### The work function and surface energy of films with (010) faces

None of the numbers below were measured. The work function and surface energy of these 12 films with (010) faces were calculated with PBEsol in Quantum ESPRESSO.

```
crystal          crystal structure    film  work function (eV)  surface energy (J/m²)
CoB(010)                      Pnma   4.6 Å                5.47                   3.48
TaW(010)                      Cmmm   6.9 Å                4.90                   3.11
Ta2WMo2(010)                  Fmmm   6.8 Å                4.84                   3.09
MgCd3O4(010)                  Amm2   4.3 Å                5.38                   2.13
Hf2TiC3(010)                  Immm   9.0 Å                4.24                   1.90
HfTa2Nb2C5(010)                 Cm   8.9 Å                3.60                   1.77
TiVSi2(010)                   Cmmm   8.4 Å                3.97                   1.52
PtGe(010)                     Pnma   5.5 Å                4.76                   1.40
IrTe2(010)                    C2/m   4.0 Å                4.42                   0.90
WMoO5(010)                    Amm2   7.5 Å                4.22                   0.88
MgFeF4(010)                   Cmmm  13.7 Å                4.60                   0.60
InPb(010)                     C2/m  10.3 Å                3.89                   0.47
```

Of all the crystals here, CoB(010) has the largest work function (5.47 eV) and HfTa2Nb2C5(010) the smallest (3.60 eV). Here work function and surface energy go hand in hand. Where the work function is larger, the surface energy is usually higher too. Not every crystal fits. MgFeF4(010) has a work function of 4.60 eV and HfTa2Nb2C5(010) one of 3.60 eV, so the work function of MgFeF4(010) is larger. Yet the surface energy of MgFeF4(010) is lower: 0.60 J/m² against 1.77 J/m².